# Crystals that contain selenium: calculated density, formation energy and volume per atom

Here we look at 12 crystals that contain selenium. Their density, formation energy and volume per atom, as listed below, are results of calculations with PET-OMat-S, performed in UPET. The mean atomic mass given in the table is not a result of the calculations. It follows directly from the chemical formula.

```
crystal        structure  mean atomic mass (u)  density (g/cm³)  formation energy (eV/atom)  volume per atom (Å³)
NaLi2HfCuSe4       P-42m                    66            4.137                       -1.07                  26.5
Cu5TeSe2S2           R3m                    67            5.498                       -0.14                  20.2
NaLiTaNbSe6         Amm2                    78            3.614                       -0.70                  35.7
Mg2Cd2TeSe3           Cm                    80            4.415                       -0.86                  30.0
Zn2TeSe               Pm                    84            5.286                       -0.58                  26.5
MgCdTeSe      I2_12_12_1                    86            4.492                       -0.79                  31.7
Cd4TeSe2S           P2/m                    96            6.251                       -0.42                  25.5
Zn3Pb5SeS7          P3m1                    96            5.460                       -0.50                  29.2
ZrHfSe4            P-4m2                    98            6.652                       -1.05                  24.4
ZnHg2SeS2           P3m1                   102            6.537                       -0.33                  25.8
La4Se3              R-3m                   113            6.033                       -1.64                  31.2
SnPbSe2           P4/nmm                   121            6.942                       -0.50                  28.9
```

The density ranges from 3.614 g/cm³ for NaLiTaNbSe6 to 6.942 g/cm³ for SnPbSe2. When we compare density and mean atomic mass, we find that the two tend to rise together: a higher density mostly goes with a higher mean atomic mass. The tendency does not hold for every pair. Compare Cu5TeSe2S2 and MgCdTeSe: Cu5TeSe2S2 has the higher density (5.498 g/cm³ against 4.492 g/cm³), while its mean atomic mass is lower (67 u against 86 u). MgCdTeSe is less dense than Cu5TeSe2S2 even though its atoms are heavier. The reason is that they take up more room, with a volume per atom of 31.7 Å³ against 20.2 Å³. Density is the mean atomic mass divided by the volume per atom, so the larger volume more than offsets the heavier atoms. Although Cu5TeSe2S2 and Zn3Pb5SeS7 have almost equal density, 5.498 g/cm³ and 5.460 g/cm³, their values of mean atomic mass are clearly different, 67 u and 96 u.